Listed here are 6 films with (010) faces that contain oxygen with their minimum direct gap and electron affinity. The values were calculated with LDA, using CP2K.

| crystal | crystal structure | film | minimum direct gap (eV) | electron affinity (eV) |
|---|---|---|---|---|
| KClO3(010) | – | 8 Å, O at the surface | 4.8 | 1.87 |
| K3S2Cl3O7(010) | – | 8 Å, S at the surface | 3.4 | 2.75 |
| TiO2(010) | Pbca | 9.3 Å | 2.6 | 5.64 |
| NaNO2(010) | Imm2 | 5.4 Å | 2.5 | 4.09 |
| V2O5(010) | Pmmn | 11.6 Å | 1.3 | 5.88 |
| AlInCu2O4(010) | C2/m | 6.0 Å | 0.5 | 4.55 |

As a rule, though not without exceptions, the crystals whose electron affinity is larger have the smaller minimum direct gap. The tendency does not hold for TiO2(010) and NaNO2(010). With an electron affinity of 5.64 eV, TiO2(010) exceeds NaNO2(010) (4.09 eV), while its minimum direct gap of 2.6 eV is larger than the 2.5 eV of NaNO2(010). At one end of the range stands V2O5(010), with an electron affinity of 5.88 eV. At the other stands KClO3(010), with 1.87 eV.